Listed here are 12 films with (11-20) faces together with their minimum direct gap, mean nearest-neighbour distance and electron affinity. The values come from PBE calculations run in VASP.

| crystal | crystal structure | film | minimum direct gap (eV) | mean nearest-neighbour distance (Å) | electron affinity (eV) |
|---|---|---|---|---|---|
| B3SbP2(11-20) | P3m1 | 6.8 Å | 0.446 | 1.9772 | 4.795 |
| Al5B5Sb2N8(11-20) | – | 7 Å, Sb at the surface | 1.376 | 1.6871 | 3.862 |
| Zn2TeSe(11-20) | R3m | 8.4 Å | 1.667 | 2.4884 | 3.781 |
| AlAs(11-20) | wurtzite | 8.1 Å | 1.741 | 2.4454 | 3.764 |
| Zn5Te2Se2S(11-20) | R3m | 6.2 Å | 1.834 | 2.4383 | 3.710 |
| Mg2AsI(11-20) | R3m | 11.2 Å | 1.265 | 2.6096 | 3.704 |
| GaInBiAs(11-20) | R3m | 4.5 Å | 1.339 | 2.5772 | 3.686 |
| Cd2AgAuSb2(11-20) | R3m | 4.7 Å | 1.230 | 2.7808 | 3.598 |
| Ga2PN(11-20) | R3m | 3.6 Å | 2.479 | 1.9782 | 3.416 |
| Mg4TeSe3(11-20) | R3m | 6.5 Å | 2.351 | 2.5657 | 3.356 |
| SrIn2SbP(11-20) | P6_3mc | 4.4 Å | 0.530 | 2.7131 | 3.247 |
| BaMg2P2(11-20) | P-3m1 | 8.8 Å | 1.490 | 2.6806 | 2.547 |

The mean nearest-neighbour distance is largest for Cd2AgAuSb2(11-20) and smallest for Al5B5Sb2N8(11-20), with values of 2.7808 Å and 1.6871 Å. As a rule, the mean nearest-neighbour distance is smaller where the electron affinity is larger, though the trend is not strict. Compare Zn2TeSe(11-20) with Ga2PN(11-20): the electron affinity is 3.781 eV for Zn2TeSe(11-20) and 3.416 eV for Ga2PN(11-20), so Zn2TeSe(11-20) has the larger electron affinity. Its mean nearest-neighbour distance, however, is larger, 2.4884 Å against 1.9782 Å.